Crystals that contain aluminium: calculated effective electron mass, Debye temperature and Young's modulus

Calculations with PBE in VASP supply the effective electron mass, Debye temperature and Young's modulus of the 8 crystals that contain aluminium gathered in the following table.

```
crystal	structure	electron mass (mₑ)	elastic Debye temperature (K)	Young's modulus (GPa)
YAlO3	R32	0.47	583.77	193.59
AlP	zinc blende	0.33	543.38	118.81
AlGa2InO6	Cm	0.23	418.94	117.49
GaAl3As4	P-43m	0.14	366.14	99.83
AlInS3	R-3	0.13	353.93	86.60
AlIn2As2P	P3m1	0.03	292.50	80.66
AlAuSe2	P6_3/mmc	0.14	212.12	59.48
AlAgSeS	I2_12_12_1	0.17	241.84	50.39
```

At the top of the range in effective electron mass stands YAlO3 with 0.47 mₑ, while AlIn2As2P, with 0.03 mₑ, sits at the bottom. Crystals with a larger effective electron mass mostly have a higher Debye temperature as well.

An exception appears with AlAuSe2 and AlIn2As2P. Although AlAuSe2 has the larger effective electron mass (0.14 mₑ against 0.03 mₑ), its Debye temperature of 212.12 K is lower than the 292.50 K of AlIn2As2P. Averaged over the 3 crystals that contain indium, the effective electron mass comes to 0.13 mₑ, while the others average 0.25 mₑ.